## Calculated density and volume per atom for a set of crystals that contain sulfur

The table below lists the density and volume per atom of 20 crystals that contain sulfur, calculated with LDA in GPAW. The mean atomic mass is not a calculated result. It follows directly from the chemical formula.

\begin{tabular}{lrrr}
\hline
crystal & density (g/cm³) & mean atomic mass (u) & volume per atom (Å³) \\
\hline
Ta2S (P4/mmm) & 11.9 & 131.3 & 18.4 \\
HgS (rock salt) & 9.8 & 116.3 & 19.7 \\
PtS2 (CdI2 type) & 8.7 & 86.4 & 16.5 \\
DyS (rock salt) & 8.1 & 97.3 & 20.0 \\
TaS2 (P6\_3/mmc) & 7.7 & 81.7 & 17.7 \\
TaS2 (CdI2 type) & 7.6 & 81.7 & 17.9 \\
HfS2 (CdI2 type) & 6.5 & 80.9 & 20.8 \\
ZrS (rock salt) & 6.1 & 61.6 & 16.8 \\
LaS (rock salt) & 5.9 & 85.5 & 24.0 \\
MoS2 (P-3m1) & 5.4 & 53.4 & 16.4 \\
MoS2 (P6\_3/mmc) & 5.2 & 53.4 & 16.9 \\
MnS (rock salt) & 5.2 & 43.5 & 13.9 \\
CdS (zinc blende) & 5.0 & 72.2 & 23.8 \\
CdS (wurtzite) & 5.0 & 72.2 & 23.8 \\
SmS (zinc blende) & 4.9 & 91.2 & 31.2 \\
ZnS (zinc blende) & 4.4 & 48.7 & 18.4 \\
ZnS (wurtzite) & 4.4 & 48.7 & 18.5 \\
ZrS2 (CdI2 type) & 4.1 & 51.8 & 21.0 \\
ScS (rock salt) & 3.9 & 38.5 & 16.5 \\
MgS (wurtzite) & 2.1 & 28.2 & 21.9 \\
\hline
\end{tabular}

There is a general trend for the density and the mean atomic mass to rise together, although it does not hold for every crystal. ZrS goes against the trend when set beside SmS. Its density is higher, 6.1 g/cm³ against 4.9 g/cm³, while its mean atomic mass is lower, 61.6 u against 91.2 u. SmS is less dense than ZrS even though its atoms are heavier. The reason is the volume per atom: 31.2 Å³ for SmS against 16.8 Å³ for ZrS. Of all the crystals in the table, Ta2S has the highest density (11.9 g/cm³) and MgS has the lowest density (2.1 g/cm³). As is usual for LDA, the calculated volumes tend to be slightly too small, and the densities correspondingly slightly too high.